Below are the shear modulus and bulk modulus of 10 crystals that contain tin, each calculated with SevenNet-l3i5 using SevenNet 0.13.0.

| crystal | structure | shear modulus (GPa) | bulk modulus (GPa) |
|---|---|---|---|
| Si5SnC6 | P3m1 | 115 | 208 |
| Si2SnC3 | P3m1 | 80 | 149 |
| SiGeSnPbO8 | P2 | 74 | 178 |
| LiInSnO4 | Pmc2_1 | 52 | 100 |
| HfSi2Ge2Sn3O16 | C2 | 48 | 181 |
| MgCd3Sn2O8 | Pm | 45 | 135 |
| Ta2Nb4HgSn | Pm | 39 | 172 |
| Ca6GeSnO2 | P4/mmm | 34 | 59 |
| CoNiAu2Sn4 | C2/m | 24 | 94 |
| SiGeSn2 | P3m1 | 18 | 54 |

The bulk modulus and the shear modulus tend to rise together in this table. Compare HfSi2Ge2Sn3O16 with Si2SnC3: HfSi2Ge2Sn3O16 has the higher bulk modulus (181 GPa versus 149 GPa), but a shear modulus (48 GPa) that is lower than that of Si2SnC3 (80 GPa).